### Calculated minimum optical phonon frequency, volume per atom and maximum zone-centre phonon frequency without LO shift for a set of crystals of space group P-3m1

Gathered in the table are 13 crystals of space group P-3m1, together with their minimum optical phonon frequency, volume per atom and maximum zone-centre phonon frequency without LO shift as calculated with VASP 6.6.1 using PBEsol.

```
crystal      min. optical phonon at Γ (cm⁻¹)  volume per atom (Å³)  max. phonon at Γ, no LO shift (cm⁻¹)
ScAlN2                                   125                  9.76                                   748
Ti2Ni                                    106                 14.34                                   287
Y3Mg2In                                   74                 25.98                                   232
Li2CuCl3                                  48                 16.10                                   392
SrCa2As2                                  97                 29.75                                   216
Al3AsP2                                  108                 16.67                                   343
CaCd2As2                                  64                 23.52                                   186
Ga2Ni                                     83                 13.84                                   247
Sr2CaSe3                                  80                 28.33                                   229
Sn3Se2S                                   40                 25.44                                   199
TaWC2                                    131                 10.93                                   678
Al2Ru                                    171                 14.71                                   350
BaLi2MgP2O8                             -181                 11.81                                  1064
```

The data suggest that the maximum zone-centre phonon frequency without LO shift is generally lower in crystals whose volume per atom is larger. One departure from the trend concerns Li2CuCl3 and Ga2Ni. Although the volume per atom of Li2CuCl3 is larger, at 16.10 Å³ compared with 13.84 Å³, its maximum zone-centre phonon frequency without LO shift is higher, 392 cm⁻¹ against 247 cm⁻¹. A similar exception appears for Sr2CaSe3 and CaCd2As2. Here Sr2CaSe3 shows the larger volume per atom (28.33 Å³ versus 23.52 Å³), and yet the maximum zone-centre phonon frequency without LO shift of Sr2CaSe3, 229 cm⁻¹, is higher than the 186 cm⁻¹ obtained for CaCd2As2. The 3 crystals that contain calcium have a mean volume per atom of 27.20 Å³, compared with 15.96 Å³ for the remainder. Of the crystals in the table, SrCa2As2 has the largest volume per atom, at 29.75 Å³, while ScAlN2 has the smallest, at 9.76 Å³. It is worth keeping in mind when reading the phonon table that a negative frequency represents an imaginary one, and that such a mode means the structure cannot be stable in this arrangement.